Listed here are 9 crystals of space group R-3m together with their Fermi velocity and maximum atomic spin moment, each obtained from an LDA calculation in FLEUR. The crystal structures used here had been relaxed beforehand with PBE.

| crystal | mean Fermi velocity (×10⁵ m/s) | max. spin moment of an atom (μB) |
|---|---|---|
| MnCuTe2 | 5.36 | 3.743 |
| CoIr | 3.79 | 1.273 |
| FeRu | 3.50 | 1.395 |
| CoRh | 3.37 | 1.702 |
| CoPd | 3.28 | 1.909 |
| AlCo | 3.20 | 0.499 |
| FeNi | 3.17 | 2.363 |
| ZrCuN2 | 2.77 | 0.000 |
| NaDyS2 | 0.18 | 4.809 |

Whatever the maximum atomic spin moment, the Fermi velocity varies without any evident dependence on it in this set. The Fermi velocity ranges from 0.18 ×10⁵ m/s for NaDyS2 to 5.36 ×10⁵ m/s for MnCuTe2.